# Calculated volume per atom and band gap of crystals of space group I4/mcm

The following entries cover 10 crystals of space group I4/mcm. Their volume per atom and band gap are calculated values, obtained with PBEsol in CP2K.

```
crystal,volume per atom (Å³),band gap (eV)
KHF2,13.5,7.078
KHCl2,23.3,5.404
KHBr2,27.5,4.362
CaTiO3,11.1,2.341
KSn2Br5,30.8,2.182
AlBiO3,11.0,1.289
CaB2C2,10.5,0.388
CsAgF3,17.4,0.000
WSb2,21.4,0.000
GaInSe3,23.5,0.000
```

Within this set, knowing the band gap of a crystal says little about its volume per atom. The 4 crystals that contain potassium have a mean volume per atom of 23.8 Å³, against 15.8 Å³ for the others. In the series KHF2 13.5 Å³, KHCl2 23.3 Å³, KHBr2 27.5 Å³, only one element changes, moving down a group, and the volume per atom rises at each step.